### Outward shift of the neighbours, maximum shift of a host atom and density of states near the Fermi level of point defects in crystals that contain ruthenium

For 13 point defects in crystals that contain ruthenium, the table gives the outward shift of the neighbours, maximum shift of a host atom and density of states near the Fermi level that r2SCAN calculations in VASP yield.

| crystal | crystal structure | defect | mean outward shift of neighbours (Å) | max. shift of a host atom (Å) | DOS within 0.4 eV of the Fermi level (states/eV per atom) |
|---|---|---|---|---|---|
| TiRuO4 | P-42_1m | Ti vacancy, cell of 23 atoms | 0.164 | 0.25 | 0.58 |
| IrRuO4 | P-42_1m | O vacancy (next to 1 Ir and 2 Ru), cell of 23 atoms | −0.082 | 0.11 | 0.54 |
| HfRuP | P-62m | P vacancy (next to 6 Hf and 3 Ru), cell of 26 atoms | −0.079 | 0.22 | 0.42 |
| TiNbAl2Ru4 | P4/mmm | Nb vacancy, cell of 31 atoms | −0.048 | 0.05 | 0.67 |
| RuWO4 | Cmmm | Ru-on-W antisite, cell of 24 atoms | 0.055 | 0.13 | 0.45 |
| Sr2ZrRuO6 | I4/m | O vacancy (6-fold site), cell of 29 atoms | −0.065 | 0.21 | 0.24 |
| Al4CuRu | R-3m | Cu-on-Ru antisite, cell of 24 atoms | 0.022 | 0.03 | 0.37 |
| Ru3Sb | Cu3Au type | Sb-on-Ru antisite, cell of 32 atoms | 0.045 | 0.19 | 1.32 |
| Ir2RuWO8 | Cmm2 | Ir vacancy (site 2 of 2), cell of 23 atoms | 0.144 | 0.27 | 0.43 |
| TiRu | CsCl type | Ti vacancy, cell of 31 atoms | 0.028 | 0.08 | 0.34 |
| PtRu | WC type | Ru-on-Pt antisite, cell of 36 atoms | −0.029 | 0.04 | 1.31 |
| MgRuN2 | R3m | N vacancy (next to 1 Mg and 3 Ru), cell of 27 atoms | 0.332 | 0.49 | 0.44 |
| YRu2Si2 | I4/mmm | Y-on-Ru antisite, cell of 25 atoms | 0.276 | 0.28 | 0.50 |

Of all entries, the Sb-on-Ru antisite in Ru3Sb has the highest density of states near the Fermi level, at 1.32 states/eV per atom, and the O vacancy in Sr2ZrRuO6 the lowest density of states near the Fermi level, at 0.24 states/eV per atom. The data give no clear link between the density of states near the Fermi level and the outward shift of the neighbours.